This table holds calculated maximum shift of a host atom, density of states near the Fermi level and defect formation energy for 9 point defects in crystals that contain tantalum. The method is PBE, the program Quantum ESPRESSO 7.5.

\begin{tabular}{lrrrrr}
\hline
crystal & crystal structure & defect & max. shift of a host atom (Å) & DOS within 0.4 eV of the Fermi level (states/eV per atom) & defect formation energy (eV) \\
\hline
Ta5Si3 & P6\_3/mcm & Si vacancy, cell of 31 atoms & 0.265 & 0.64 & 2.100 \\
TaC & P6\_3/mmc & Ta interstitial, cell of 33 atoms & 0.176 & 0.38 & 6.192 \\
Na2TaZnO4 & P-6m2 & Na-on-Zn antisite, cell of 32 atoms & 0.168 & 0.11 & -1.470 \\
TaCu & R-3m & H interstitial, cell of 33 atoms & 0.163 & 0.71 & -0.165 \\
Ta2Mo2CN3 & P3m1 & Mo-on-Ta antisite (next to 6 N), cell of 32 atoms & 0.084 & 0.32 & 0.975 \\
Hf3TaNb2C6 & P-3m1 & Hf vacancy (site 2 of 2), cell of 35 atoms & 0.070 & 0.26 & 6.603 \\
Ta5MoN6 & P-31m & Mo-on-Ta antisite (site 2 of 3), cell of 36 atoms & 0.018 & 0.34 & 0.987 \\
Ta7Nb & Im-3m & Ta-on-Nb antisite, cell of 32 atoms & 0.017 & 1.30 & 0.026 \\
TaNb2N3 & P-6m2 & Nb-on-Ta antisite, cell of 24 atoms & 0.012 & 0.11 & -0.010 \\
\hline
\end{tabular}

No clear link between density of states near the Fermi level and maximum shift of a host atom appears in these data. The largest maximum shift of a host atom in the table belongs to the Si vacancy in Ta5Si3, 0.265 Å, the smallest to the Nb-on-Ta antisite in TaNb2N3, 0.012 Å. Defect energies are for neutral defects, with atoms exchanged with the pure elements.